The band gap, layer spacing and mean nearest-neighbour distance of sheets that contain platinum

The following table gathers the band gap, layer spacing and mean nearest-neighbour distance of 15 sheets that contain platinum. All values come from calculations with LDA, carried out in SIESTA 5.4.2.

```
crystal                                 form  band gap (eV)  layer spacing (Å)  mean nearest-neighbour distance (Å)
TaPtSeS3                            2 layers           0.00             5.6737                                2.414
Pt2TeS                              4 layers           0.00             6.4084                                2.464
PtSeS                               2 layers           0.37             4.8592                                2.417
Pt2SnSe3S3                          2 layers           0.58             5.2713                                2.440
PtTe                 turned 180°, Te over Te           0.00             7.0759                                2.612
HfPtSe3S                            2 layers           0.36             5.7164                                2.485
PtSe2       turned 180°, Se over a deeper Se           0.43             5.2980                                2.515
Pt2TeSe3                            2 layers           0.00             9.9364                                2.560
PtS2                                2 layers           0.61             4.5028                                2.377
HfPtTe2Se2                          2 layers           0.00             6.1652                                2.608
PtSnS4                              3 layers           0.69             5.2244                                2.415
Pt3Se5S                             2 layers           0.26             4.9647                                2.468
Pt3Te2Se4                           2 layers           0.00            14.9140                                2.575
TiPtTe2Se2                          3 layers           0.00             5.9194                                2.543
PtSnSe2S2                           2 layers           0.77             5.3345                                2.463
```

The mean nearest-neighbour distance ranges from 2.377 Å for PtS2 up to 2.612 Å for PtTe. We can see a general tendency here: where the layer spacing is larger, the mean nearest-neighbour distance is mostly larger as well. The tendency does not hold for TaPtSeS3 and Pt3Se5S. With a larger layer spacing (5.6737 Å against 4.9647 Å), TaPtSeS3 still has a smaller mean nearest-neighbour distance (2.414 Å against 2.468 Å).